Computed ionisation energy, electron affinity and band gap of selected films that contain sulfur

For each of 10 films that contain sulfur, the table records the ionisation energy, electron affinity and band gap as calculated with PBEsol in Quantum ESPRESSO 7.5.

| crystal | crystal structure | film | ionisation energy (eV) | electron affinity (eV) | band gap (eV) |
|---|---|---|---|---|---|
| LiGaS2(11-20) | P3m1 | 3.8 Å | 6.6 | 3.42 | 3.147 |
| ZnCdHgS3(11-20) | P3m1 | 8.0 Å | 5.9 | 4.47 | 1.420 |
| Ag2GeS3(100) | Cmc2_1 | 11.7 Å | 5.6 | 4.55 | 1.055 |
| Mg2Zn2Te3S(010) | Cm | 6.4 Å | 5.5 | 3.58 | 1.928 |
| Pb4TeSeS2(100) | C2/m | 14.0 Å | 5.4 | 4.29 | 1.079 |
| Mg5TeS4(100) | I-4m2 | 6.2 Å | 5.0 | 3.20 | 1.807 |
| BaZnSO(100) | Cmcm | 3.9 Å | 4.9 | 2.21 | 2.645 |
| Sn2TeS(11-20) | R-3m | 8.5 Å | 4.5 | 3.90 | 0.626 |
| La2SO2(11-20) | P-3m1 | 6.0 Å | 4.0 | 1.77 | 2.259 |
| BaS(110) | rock salt | 13.7 Å | 3.9 | 2.08 | 1.795 |

In this table the highest ionisation energy belongs to LiGaS2(11-20) (6.6 eV) and the lowest to BaS(110) (3.9 eV). As a rule, though not without exceptions, the crystals whose ionisation energy is higher also have the larger electron affinity. The tendency does not hold for LiGaS2(11-20) and Pb4TeSeS2(100). With an ionisation energy of 6.6 eV, LiGaS2(11-20) exceeds Pb4TeSeS2(100) (5.4 eV), while its electron affinity of 3.42 eV is smaller than the 4.29 eV of Pb4TeSeS2(100).